Here are calculated values for 13 crystals with the fluorite structure, covering density and volume per atom, obtained with PBE using the unnamed plane-wave code. The mean atomic mass is included for reference and follows from the formula, not from any calculation.

| crystal | density (g/cm³) | volume per atom (Å³) | mean atomic mass (u) |
|---|---|---|---|
| HfPt2 | 15.4 | 20.4 | 189.6 |
| AgBi2 | 9.8 | 29.7 | 175.3 |
| BeIr2 | 16.4 | 13.3 | 131.2 |
| TlCo2 | 10.0 | 17.8 | 107.4 |
| PbS2 | 5.8 | 26.1 | 90.4 |
| MnAg2 | 7.4 | 20.3 | 90.2 |
| CsCu2 | 3.2 | 44.5 | 86.7 |
| RbBr2 | 3.1 | 44.0 | 81.8 |
| WSi2 | 7.8 | 17.0 | 80.0 |
| WF2 | 9.6 | 12.8 | 73.9 |
| MnO2 | 5.3 | 9.1 | 29.0 |
| LiCl2 | 2.1 | 20.9 | 25.9 |
| CO2 | 3.2 | 7.6 | 14.7 |

As a rough rule in this table, the density is higher for crystals whose mean atomic mass is higher, although not every pair follows it. One pair that goes against the trend is PbS2 and WF2. The mean atomic mass is 90.4 u for PbS2 and 73.9 u for WF2, while the density is 5.8 g/cm³ and 9.6 g/cm³, so the density of PbS2 is lower despite its higher mean atomic mass. The lower density of PbS2 is explained entirely by how much room its atoms take up. Its volume per atom is 26.1 Å³, against 12.8 Å³ for WF2, and since density is mean atomic mass divided by that volume, this outweighs the heavier atoms of PbS2. Looking at the density, the extremes are BeIr2 at 16.4 g/cm³ and LiCl2 at 2.1 g/cm³.